I calculated the electron affinity, mean nearest-neighbour distance, surface energy and minimum direct gap of 12 films that contain mercury with PBE, using the unnamed plane-wave code, and collected the results in the table below.

| crystal | crystal structure | film | electron affinity (eV) | mean nearest-neighbour distance (Å) | surface energy (J/m²) | minimum direct gap (eV) |
|---|---|---|---|---|---|---|
| Zn2Hg3Te3Se2(11-20) | R3m | 4.5 Å | 3.83 | 2.60 | 0.08 | 1.5 |
| MgCd3HgTe5(100) | Imm2 | 7.0 Å | 3.94 | 2.81 | 0.23 | 1.3 |
| ZnCdHgTe3(010) | Imm2 | 6.9 Å | 3.95 | 2.74 | 0.19 | 1.1 |
| Cd3Hg2Se2S3(11-20) | R3m | 4.3 Å | 4.10 | 2.51 | 0.18 | 1.6 |
| CdHg2Te2Se(11-20) | P3m1 | 6.9 Å | 4.22 | 2.74 | 0.15 | 0.9 |
| Cd2Hg3Te3Se2(010) | Cm | 9.2 Å | 4.40 | 2.70 | 0.14 | 0.8 |
| Mg2Hg2SeS3(11-20) | R3m | 8.4 Å | 4.44 | 2.46 | 0.31 | 1.6 |
| CdHgTeS(11-20) | P3m1 | 8.9 Å | 4.47 | 2.59 | 0.08 | 1.1 |
| CdHgS2(11-20) | R3m | 6.3 Å | 4.47 | 2.50 | 0.29 | 1.3 |
| Cd2Hg2Te3Se(11-20) | R3m | 11.6 Å | 4.56 | 2.76 | 0.15 | 0.6 |
| HgSe(110) | zinc blende | 8.9 Å | 4.77 | 2.63 | 0.12 | 0.6 |
| HgSnCO(11-20) | R3m | 10.9 Å | 4.92 | 2.06 | 0.93 | 0.4 |

I find the largest electron affinity for HgSnCO(11-20) (4.92 eV) and the smallest electron affinity for Zn2Hg3Te3Se2(11-20) (3.83 eV). As a rule, the electron affinity is smaller where the minimum direct gap is larger, though not in every case. Compare Mg2Hg2SeS3(11-20) with ZnCdHgTe3(010). With 1.6 eV against 1.1 eV, Mg2Hg2SeS3(11-20) has a larger minimum direct gap, yet its electron affinity of 4.44 eV is larger than the 3.95 eV of ZnCdHgTe3(010). I see the same kind of exception for CdHgS2(11-20) and CdHg2Te2Se(11-20). With 1.3 eV, CdHgS2(11-20) has a larger minimum direct gap than CdHg2Te2Se(11-20) with 0.9 eV, but its electron affinity of 4.47 eV is larger than the 4.22 eV of CdHg2Te2Se(11-20). Averaged over the 7 crystals that contain tellurium, the electron affinity is 4.20 eV. For the rest it is 4.54 eV.